## Data on crystals that contain copper: transverse speed of sound and Young's modulus

The table below lists the transverse speed of sound and Young's modulus of 8 crystals that contain copper, all calculated with MACE-MPA-0 in MACE.

```
crystal       structure  transverse speed of sound (km/s)  Young's modulus (GPa)
Al3CoCu3           Imm2                             2.666                  116.7
Cu4Pt              Immm                             2.179                  148.3
Cu4TeSe5           I4/m                             1.994                   72.4
Cu2SiGeAs2S2        R3m                             2.445                   71.8
Sr2CuS2O           Immm                             2.275                   59.2
TaNb5Co4Cu2      I4/mmm                             2.177                  124.9
CoCu3Pt2           P3m1                             2.311                  187.5
NaCuO            P4/mmm                             3.017                   85.8
```

Within this set, knowing the Young's modulus of a crystal says little about its transverse speed of sound. Similar Young's moduli, 72.4 GPa for Cu4TeSe5 and 71.8 GPa for Cu2SiGeAs2S2, go here with distinctly different transverse speeds of sound, 1.994 km/s and 2.445 km/s.